For 16 crystals of four elements, the elastic constant C33, minimum optical phonon frequency and elastic constant C12 were calculated with PET-OMat-S using UPET 0.3.1, and the results are given below.

```
crystal             C33 (GPa)  min. optical phonon at Γ (cm⁻¹)  C12 (GPa)
HfTaNb2N4 (P4mm)        455.7                             65.2        284
NiPd2IrGe2 (P-6m2)      187.5                            -83.5        194
TiCo3Rh3Mo (P4mm)       332.5                            139.7        167
La2AlNiO6 (R-3)         278.8                             78.1        148
ScAlGa2N4 (P-42m)       224.1                            180.4        129
ZnSi2GeN4 (I-4)         196.2                            153.6        109
NiPdTeSe (P3m1)         132.6                             81.6         89
YSc2AlN4 (I4/mmm)       399.2                           -231.1         87
Hf2Ge2PI (P4mm)          72.5                             72.7         62
ScV2N2Cl (P-6m2)        372.3                             28.2         61
Si2SnPbC2 (P3m1)         62.9                             23.7         57
Li12CrMoN8 (P-4m2)      156.9                            161.7         48
AlGaBAs3 (P3m1)         175.2                             58.7         42
MnNiPI (P3m1)            61.4                             34.8         41
AlGa2As2N (I-4m2)       120.7                             76.7         32
Al2GaInSb4 (P-4m2)       66.0                             41.3         17
```

- The highest elastic constant C33 in the table belongs to HfTaNb2N4, at 455.7 GPa, and the lowest to MnNiPI, at 61.4 GPa.
- Where the elastic constant C33 is higher, the elastic constant C12 is mostly higher too.
- YSc2AlN4 and NiPd2IrGe2 go against this tendency. The elastic constant C33 of YSc2AlN4 is higher (399.2 GPa against 187.5 GPa), yet its elastic constant C12 is lower: 87 GPa against 194 GPa.
- ScV2N2Cl and ZnSi2GeN4 also break the tendency: ScV2N2Cl has the higher elastic constant C33 (372.3 GPa against 196.2 GPa), yet its elastic constant C12 is lower (61 GPa against 109 GPa).
- The mean elastic constant C33 is 331.9 GPa for the 3 crystals that contain scandium and 176.8 GPa for the others.

Where the table gives a negative frequency, the mode is imaginary, and the structure in this form is therefore not stable. Not all crystals listed here are known to be makeable, and calculations of this kind cannot show it. Some exist only on paper.